We consider 13 crystals of space group R-3m that contain lutetium. Their mean nearest-neighbour distance, density and band gap, given in the table, are results of r2SCAN calculations carried out in the unnamed plane-wave code. The column of mean atomic masses is derived from the formulas and not from the calculations.

| crystal | mean nearest-neighbour distance (Å) | density (g/cm³) | mean atomic mass (u) | band gap (eV) |
|---|---|---|---|---|
| NaLuO2 | 2.30 | 7.313 | 57.49 | 4.417 |
| NaLuS2 | 2.74 | 5.038 | 65.52 | 2.677 |
| LuCuO2 | 1.92 | 7.762 | 67.63 | 2.750 |
| KLuS2 | 2.82 | 4.678 | 69.55 | 2.702 |
| LuSiO | 2.26 | 7.478 | 73.02 | 0.883 |
| LuZrN2 | 2.31 | 9.740 | 73.55 | 0.000 |
| Lu2Zn17 | 2.58 | 8.432 | 76.92 | 0.000 |
| NaLuSe2 | 2.86 | 6.023 | 88.98 | 2.304 |
| CsLuS2 | 2.90 | 5.553 | 93.00 | 2.427 |
| Lu3N2 | 2.33 | 11.104 | 110.58 | 0.000 |
| Lu2C | 2.40 | 9.746 | 120.65 | 0.000 |
| Lu4Zn2CuIr | 2.92 | 11.481 | 135.80 | 0.000 |
| Lu | 3.39 | 10.037 | 174.97 | 0.000 |

A general tendency may be observed here: the higher the mean atomic mass, the smaller, as a rule, the band gap. The tendency does not hold in every case. Compare CsLuS2 and LuZrN2: the former has the higher mean atomic mass (93.00 u against 73.55 u), but its band gap is larger (2.427 eV against 0.000 eV).

If we separate the 3 crystals that contain sodium from the rest, we find a mean band gap of 3.133 eV for them and of 0.876 eV for the others. Consider the series NaLuO2 4.417 eV, NaLuS2 2.677 eV, NaLuSe2 2.304 eV. Only one element is exchanged, moving down a group, and the band gap decreases with every step.